## Results for crystals of space group C2/m: densities of states near the Fermi level

Calculations with WC in FLEUR gave the densities of states near the Fermi level shown below for 9 crystals of space group C2/m. Structures: relaxed in advance with PBEsol, not with the method used for these values. The column for mean atomic mass follows directly from each formula and involves no calculation of the crystal.

| crystal | mean atomic mass (u) | DOS within 0.2 eV of the Fermi level (states/eV per atom) |
|---|---|---|
| TaW4 | 183.3 | 0.383 |
| Zr2Ta2ReW | 152.4 | 0.614 |
| IrTe2 | 149.1 | 0.196 |
| Zr2Nb2ReW | 123.1 | 0.627 |
| Pt5Si3Ge2 | 120.5 | 0.356 |
| WAs2 | 111.2 | 0.392 |
| Zr2V2ReW | 109.1 | 0.806 |
| LuYNi4Si4 | 61.1 | 0.605 |
| TiTaAl6 | 48.8 | 0.312 |

The density of states near the Fermi level ranges from 0.196 states/eV per atom for IrTe2 to 0.806 states/eV per atom for Zr2V2ReW. No clear relation between the mean atomic mass and the density of states near the Fermi level is apparent in these data. Mean density of states near the Fermi level: 0.682 states/eV per atom for the 3 crystals that contain rhenium, 0.374 states/eV per atom for the rest.